For 10 elemental crystals, the density, volume per atom and minimum optical phonon frequency given below were calculated with optB88-vdW using CP2K.

| crystal | density (g/cm³) | volume per atom (Å³) | min. optical phonon at Γ (cm⁻¹) |
|---|---|---|---|
| Hf (hcp) | 13.2 | 22.4 | 68.4 |
| Ge (P6_3/mmc) | 5.0 | 24.2 | 45.7 |
| Al (hcp) | 2.7 | 16.9 | 105.2 |
| Re (hcp) | 20.7 | 14.9 | 73.0 |
| C (Fmmm) | 2.3 | 8.8 | 845.2 |
| Ti (hcp) | 4.6 | 17.1 | 124.7 |
| Zr (hcp) | 6.5 | 23.4 | 61.9 |
| Au (hcp) | 18.2 | 18.0 | 33.3 |
| Ru (hcp) | 12.1 | 13.8 | 187.4 |
| Os (hcp) | 22.2 | 14.3 | 163.8 |

The minimum optical phonon frequency ranges from 33.3 cm⁻¹ for Au to 845.2 cm⁻¹ for C. Comparing any two crystals, the one with the larger volume per atom usually has the lower minimum optical phonon frequency. The tendency does not hold for Ti and Re. Although Ti has the larger volume per atom, 17.1 Å³ compared with 14.9 Å³, its minimum optical phonon frequency of 124.7 cm⁻¹ is higher than the 73.0 cm⁻¹ of Re.